### Work function and density of states near the Fermi level for sheets that contain selenium

Listed are 11 sheets that contain selenium with their work function and density of states near the Fermi level, all computed at the rev-vdW-DF2 level in VASP 6.6.1. Before these calculations, each structure was relaxed with PBE+D3(BJ).

| crystal | form | work function (eV) | DOS within 0.2 eV of the Fermi level (states/eV per atom) |
|---|---|---|---|
| NbSe2 | 3 layers | 5.8 | 0.901 |
| VSe2 | single layer | 5.2 | 0.657 |
| TaSe2 | single layer | 4.9 | 0.620 |
| NbWSeS3 | 2 layers | 6.1 | 0.565 |
| TaSnSe4 | single layer | 5.5 | 0.434 |
| ZrMoTe2Se2 | single layer | 5.0 | 0.430 |
| ReMoSe4 | single layer | 4.6 | 0.428 |
| HfTaSe4 | 2 layers | 5.0 | 0.374 |
| TiSn2Se6 | single layer | 6.1 | 0.369 |
| TiSe2 | 5 layers | 5.5 | 0.317 |
| ZrTeSe | single layer | 5.1 | 0.267 |

The density of states near the Fermi level is highest for NbSe2 and lowest for ZrTeSe, at 0.901 states/eV per atom and 0.267 states/eV per atom. The work function and the density of states near the Fermi level show no clear relation in this table.